Data: density of states near the Fermi level, density and Fermi velocity of 10 crystals of three elements, each value calculated in VASP with BLYP.

| crystal | structure | DOS within 0.2 eV of the Fermi level (states/eV per atom) | density (g/cm³) | mean Fermi velocity (×10⁵ m/s) |
|---|---|---|---|---|
| Ti2CN | R3m | 0.47 | 3.88 | 3.54 |
| ZrNbNi2 | Pm | 1.19 | 7.65 | 1.82 |
| ZrCuN2 | P3m1 | 1.02 | 5.99 | 2.25 |
| Hf2CN | R3m | 0.35 | 10.07 | 4.92 |
| Zr2CN | R3m | 0.43 | 5.27 | 4.17 |
| ZrNbFe2 | Amm2 | 1.32 | 7.76 | 2.29 |
| NiSnN2 | P3m1 | 0.65 | 6.15 | 2.84 |
| Al2CuRh | P4mm | 0.45 | 6.20 | 4.96 |
| ZrNbIr2 | Amm2 | 0.72 | 12.81 | 3.46 |
| Nb2AlN | R-3m | 0.72 | 6.36 | 2.49 |

The density ranges from 3.88 g/cm³ for Ti2CN to 12.81 g/cm³ for ZrNbIr2. For these crystals, the density of states near the Fermi level gives no clear indication of the density. The 4 crystals that contain niobium have a mean density of 8.64 g/cm³. The others have a mean of 6.26 g/cm³. The values Ti2CN 3.88 g/cm³, Zr2CN 5.27 g/cm³, Hf2CN 10.07 g/cm³ show the density rising at every step down the group.